Here are 17 point defects in crystals that contain selenium with their substitution energy and maximum gap near the Fermi level. None of these numbers were measured. They come from r2SCAN+D3(BJ)-ATM calculations run in the unnamed plane-wave code.

| crystal | crystal structure | defect | substitution energy (eV) | max. gap near the Fermi level (eV) |
|---|---|---|---|---|
| Mo2Te3Se | P3m1 | Bi-doped, cell of 24 atoms | 1.95 | 0.42 |
| Zn3Ga2Se6 | R3 | Li-doped, cell of 33 atoms | 0.23 | 1.71 |
| Cd3SeS2 | P3m1 | Cl-doped, cell of 24 atoms | 0.67 | 1.06 |
| In4SeS3 | Pm | N-doped, cell of 32 atoms | 3.12 | 1.22 |
| Al4Se3S | P3m1 | Ge-doped, cell of 32 atoms | 2.06 | 1.16 |
| GaCuSeS | Cc | I-doped, +0.75% biaxial strain in the (001) plane, cell of 32 atoms | 2.36 | 0.70 |
| AlAgSeS | R3m | Sb-doped, +3% biaxial strain in the (0001) plane, cell of 28 atoms | 1.17 | 0.31 |
| InSe | R3m | Sn-doped, cell of 28 atoms | 1.55 | 0.54 |
| Sb2TeSe2 | R3m | Cl-doped, cell of 35 atoms | -0.20 | 0.54 |
| K3NaSe2O8 | P-3m1 | Te-doped, cell of 42 atoms | 0.29 | 4.11 |
| In5AgSe4S4 | P-42m | Zr-doped, cell of 28 atoms | -1.02 | 0.69 |
| GaCuSe2 | I-42d | Tl-doped, cell of 32 atoms | 1.32 | 0.35 |
| MoSeS | R3m | P-doped, −3% biaxial strain in the (0001) plane, cell of 36 atoms | 2.10 | 0.97 |
| ZrSeS | P3m1 | Cl-doped, cell of 27 atoms | -0.72 | 1.07 |
| CdCu2SnSe4 | I-42m | Al-doped, cell of 32 atoms | -1.29 | 0.39 |
| ZnCu2SiSe4 | Pmn2_1 | In-doped, cell of 32 atoms | 1.40 | 0.51 |
| Cu2ZnSnSe4 | I-4 | Sc-doped, cell of 40 atoms | -2.76 | 0.35 |

Te-doped K3NaSe2O8 has the largest maximum gap near the Fermi level in the table, at 4.11 eV. Sb-doped AlAgSeS has the smallest, at 0.31 eV. There is no obvious pattern between the substitution energy and the maximum gap near the Fermi level in these data.

These are neutral defects. The energies count atoms as coming from, or going to, the pure elements.